# Density and elastic constant C12 in a set of crystals that contain manganese

Below are the density and elastic constant C12 of 10 crystals that contain manganese. They were calculated with PET-OMat-S. The program was UPET.

| crystal | structure | density (g/cm³) | C12 (GPa) |
|---|---|---|---|
| MnFeBi | P-62m | 9.89 | 186 |
| MnFe4Co2Pt | P4/mmm | 10.09 | 173 |
| Mn2FeCo | F-43m | 8.26 | 159 |
| MnNi6Pt5 | P4/mmm | 14.58 | 129 |
| ZrVMnOs | F-43m | 10.78 | 128 |
| MnAlCoSn | F-43m | 7.10 | 116 |
| Mn3GaN | Pm-3m | 7.65 | 94 |
| LuMnIn2Ni4 | R-3m | 9.49 | 93 |
| Mn6AlAgC2 | P4/mmm | 6.97 | 75 |
| Na2MnCoAs2 | P-4m2 | 4.68 | 19 |

As a rule, a higher density goes with a higher elastic constant C12 in this table. Compare MnNi6Pt5 with MnFeBi. The density is higher for MnNi6Pt5 (14.58 g/cm³ against 9.89 g/cm³). The elastic constant C12 is lower for MnNi6Pt5 (129 GPa against 186 GPa). This runs against the tendency. No crystal in the table has a density above that of MnNi6Pt5, which is 14.58 g/cm³. None has a density below that of Na2MnCoAs2, which is 4.68 g/cm³. Consider the 4 crystals that contain cobalt. Their density has a mean of 7.53 g/cm³. The other crystals have a mean density of 9.89 g/cm³. Whether each of these crystals can be made is not shown by these calculations. Some have so far existed only on paper.